## Band gap, electron affinity and ionisation energy calculated for films with (001) faces that contain oxygen

The table below lists the band gap, electron affinity and ionisation energy of 9 films with (001) faces that contain oxygen, all calculated with PBE in Quantum ESPRESSO 7.5. Before these calculations were made, the structures were relaxed with PBEsol, a different method.

```
crystal	crystal structure	film	band gap (eV)	electron affinity (eV)	ionisation energy (eV)
GeO2(001)	rutile	4.3 Å	0.6	6.24	6.838
Sn3S2O4(001)	–	8 Å, S at the surface	0.9	5.71	6.579
SiO2(001)	rutile	4.0 Å	2.0	4.91	6.898
HfGeO4(001)	P2/c	9.9 Å	2.6	3.07	5.705
LiAlO2(001)	P4_12_12	4.7 Å	3.5	2.53	6.068
MgO(001)	rock salt	12.6 Å	3.7	1.52	5.228
ZrO2(001)	P2_1/c	7.8 Å	3.9	3.21	7.115
Ta2ZnO6(001)	C2	17.5 Å	3.9	2.09	6.001
TaAlO4(001)	C2/m	12.3 Å	3.9	2.90	6.829
```

As a broad tendency, the crystals with the larger electron affinity are also those with the higher ionisation energy, but the tendency admits exceptions. Exceptions exist, and GeO2(001) and ZrO2(001) provide one. Although GeO2(001) has the larger electron affinity of the two, 6.24 eV against 3.21 eV, its ionisation energy of 6.838 eV is lower than that of ZrO2(001), 7.115 eV. HfGeO4(001) and LiAlO2(001) also do not follow the tendency. With 3.07 eV, the electron affinity of HfGeO4(001) is larger than the 2.53 eV of LiAlO2(001), while the ionisation energy of HfGeO4(001), 5.705 eV, is lower than that of LiAlO2(001), 6.068 eV. The ionisation energy spans a range from 5.228 eV for MgO(001) up to 7.115 eV for ZrO2(001).